A survey of ionisation energy, electron affinity and band gap in films that contain gallium

Calculations with PBEsol in VASP 6.6.1 supplied the ionisation energy, electron affinity and band gap for the 8 films that contain gallium listed here. Relaxation of the crystal structures preceded these calculations and was carried out with PBE.

| crystal | crystal structure | film | ionisation energy (eV) | electron affinity (eV) | band gap (eV) |
|---|---|---|---|---|---|
| YSc2GaN4(110) | – | 10 Å, Ga at the surface | 4.803 | 4.56 | 0.24 |
| GaAs(110) | zinc blende | 22.4 Å | 4.901 | 4.40 | 0.50 |
| Sc2GaN3(10-10) | P-3m1 | 8.2 Å | 4.296 | 3.51 | 0.78 |
| Ga3AlAs4(010) | Cm | 6.1 Å | 5.383 | 4.52 | 0.86 |
| Ga2Se3(010) | – | 12 Å, Se at the surface | 5.465 | 4.24 | 1.22 |
| Al2Ga3P5(100) | I-4m2 | 7.8 Å | 5.524 | 4.28 | 1.24 |
| GaN(10-10) | wurtzite | 8.4 Å | 5.732 | 4.26 | 1.47 |
| GaInS3(010) | Cm | 7.7 Å | 6.321 | 4.44 | 1.88 |

The spread in electron affinity is bounded by Sc2GaN3(10-10), at 3.51 eV, and YSc2GaN4(110), at 4.56 eV. In this table, the electron affinity and the band gap show no clear relation to each other. GaAs(110) and GaInS3(010) have nearly the same electron affinity, 4.40 eV and 4.44 eV, but clearly different band gaps: 0.50 eV and 1.88 eV.